## Elemental crystals, computed Young's modulus, elastic constant C11, elastic constant C44 and transverse speed of sound

This table holds Young's modulus, elastic constant C11, elastic constant C44 and transverse speed of sound for 9 elemental crystals, all calculated in SevenNet 0.13.0 at the SevenNet-l3i5 level.

| crystal | structure | Young's modulus (GPa) | C11 (GPa) | C44 (GPa) | transverse speed of sound (km/s) |
|---|---|---|---|---|---|
| Ca | fcc | 18.6 | 20.44 | 11 | 2.137 |
| Sn | diamond | 16.6 | 34.68 | 6 | 1.056 |
| Ge | diamond | 70.1 | 92.50 | 29 | 2.297 |
| Se | Pm-3m | 28.7 | 99.01 | 7 | 1.313 |
| Ag | fcc | 60.1 | 111.07 | 30 | 1.476 |
| Ti | hcp | 48.7 | 134.63 | 24 | 1.928 |
| Fe | bcc | 143.7 | 134.69 | 100 | 2.649 |
| Cu | fcc | 111.2 | 182.60 | 63 | 2.121 |
| Ir | fcc | 329.9 | 461.58 | 163 | 2.365 |

Elastic constant C44 and transverse speed of sound tend to rise together: where elastic constant C44 is higher, transverse speed of sound is usually higher. An exception: Ag has a higher elastic constant C44 than Ca (30 GPa, 11 GPa), while its transverse speed of sound of 1.476 km/s is lower than the 2.137 km/s of Ca. Cu is also an exception: it has the higher elastic constant C44 (63 GPa against 29 GPa for Ge), yet its transverse speed of sound is lower, at 2.121 km/s against 2.297 km/s. Fe has the highest transverse speed of sound, 2.649 km/s. Sn has the lowest, 1.056 km/s.